Using the unnamed code, we computed the density of states near the Fermi level, outward shift of the neighbours, maximum shift of a host atom and defect formation energy of 10 point defects in crystals that contain molybdenum at the r2SCAN level. The results are listed in the table.

| crystal | crystal structure | defect | DOS within 0.4 eV of the Fermi level (states/eV per atom) | mean outward shift of neighbours (Å) | max. shift of a host atom (Å) | defect formation energy (eV) |
|---|---|---|---|---|---|---|
| NbMoN2 | P3m1 | Mo vacancy (site 2 of 2), cell of 31 atoms | 0.3 | 0.027 | 0.144 | 0.8 |
| W5Mo2C7 | Cm | W vacancy (site 4 of 5), cell of 41 atoms | 0.2 | 0.122 | 0.152 | 5.8 |
| HfMoN2 | P-6m2 | Hf-on-Mo antisite, cell of 36 atoms | 0.4 | 0.052 | 0.054 | -4.5 |
| ReMoTe2S2 | Imm2 | S-on-Mo antisite, cell of 24 atoms | 0.4 | -0.175 | 0.209 | 3.4 |
| NbWMo | P3m1 | W-on-Nb antisite, cell of 27 atoms | 0.4 | -0.017 | 0.022 | 0.1 |
| Al5Mo | R-3c | Al vacancy (next to 9 Al and 3 Mo), cell of 35 atoms | 0.2 | -0.035 | 0.127 | 1.0 |
| TiNb2MoSi8 | C222 | Si vacancy (next to 1 Mo, 2 Nb, 9 Si and 2 Ti), cell of 23 atoms | 0.4 | -0.027 | 0.102 | 1.7 |
| MoN | P6_3mc | N vacancy (site 2 of 2), cell of 47 atoms | 0.4 | -0.001 | 0.056 | 2.3 |
| WMo7N8 | Pmm2 | Mo vacancy (site 5 of 5), cell of 31 atoms | 0.4 | 0.003 | 0.098 | -0.1 |
| WMoB | P3m1 | W-on-Mo antisite, cell of 27 atoms | 0.4 | 0.001 | 0.003 | 0.0 |

With a maximum shift of a host atom of 0.209 Å, the S-on-Mo antisite in ReMoTe2S2 stands at the upper end of the range, while the W-on-Mo antisite in WMoB, at 0.003 Å, marks the lower end. A higher defect formation energy is, for most of the crystals, accompanied by a larger maximum shift of a host atom. Comparing the N vacancy in MoN and the Mo vacancy in NbMoN2 shows a deviation from this behaviour, since the N vacancy in MoN combines a higher defect formation energy (2.3 eV against 0.8 eV) with a maximum shift of a host atom that is smaller (0.056 Å against 0.144 Å). Each defect is neutral, and its energy is stated for atoms exchanged with the pure elements.